## Mean nearest-neighbour distance and density across crystals that contain magnesium

This entry collects mean nearest-neighbour distance and density of 15 crystals that contain magnesium. We calculated everything with MACE-MPA-0, using MACE. The mean atomic mass doesn't depend on the calculations at all. It follows from the formula.

```
crystal            mean nearest-neighbour distance (Å)  density (g/cm³)  mean atomic mass (u)
MgCdTe2 (P-4m2)                                 2.8396             4.55                 97.98
MgCdHgSe3 (P3m1)                                2.6537             5.39                 95.70
MgSnAs2 (R3m)                                   2.6183             4.24                 73.21
Mg3Sb2 (Pn-3m)                                  2.8971             3.51                 63.29
MgIn4P4O (P-43m)                                2.3566             4.95                 62.35
MgZn2 (P6_3/mmc)                                2.7218             5.19                 51.69
Mg3As2 (P-3m1)                                  2.6974             3.38                 44.55
Mg3ZnCd2O6 (C2/m)                               2.1370             5.73                 38.26
Mg3ZnS4 (P-43m)                                 2.4141             2.47                 33.32
SrMgVO4 (I4mm)                                  1.9758             4.27                 32.41
MgZnO2 (I-42d)                                  1.9911             4.12                 30.42
MgAs2O6 (C2/m)                                  1.7539             3.85                 30.02
MgCuO2 (I4_1/amd)                               2.0380             4.95                 29.96
K2MgTiO4 (Pmm2)                                 2.1326             3.35                 26.80
CaMgO2 (Pmmn)                                   2.1949             3.36                 24.10
```

Mean atomic mass and mean nearest-neighbour distance tend to go up together here: where the mean atomic mass is higher, the mean nearest-neighbour distance is mostly larger as well. SrMgVO4 and CaMgO2 don't fit this. The mean atomic mass of SrMgVO4 is higher (32.41 u vs. 24.10 u), but its mean nearest-neighbour distance of 1.9758 Å is smaller than the 2.1949 Å of CaMgO2.